For 6 crystals that contain tin, densities of states near the Fermi level were computed at the BLYP level using Quantum ESPRESSO and are summarized in the table. The calculations used structures relaxed at the r2SCAN level. The mean atomic mass column is obtained from composition alone, not from the calculations.

| crystal | structure | DOS within 0.2 eV of the Fermi level (states/eV per atom) | mean atomic mass (u) |
|---|---|---|---|
| Si7Sn | P3m1 | 0.1 | 39 |
| BaAl2SnO6 | P4/mmm | 0.2 | 41 |
| Ge3Sn2C | P3m1 | 0.1 | 78 |
| Ga5GeSn2 | P3m1 | 0.4 | 82 |
| LiScAuSn | F-43m | 0.6 | 92 |
| LiInAuSn | F-43m | 0.5 | 109 |

A higher mean atomic mass is mostly accompanied by a higher density of states near the Fermi level. Ge3Sn2C deviates from this trend: its mean atomic mass (78 u) exceeds that of BaAl2SnO6 (41 u), yet its density of states near the Fermi level (0.1 states/eV per atom) is lower than that of BaAl2SnO6 (0.2 states/eV per atom).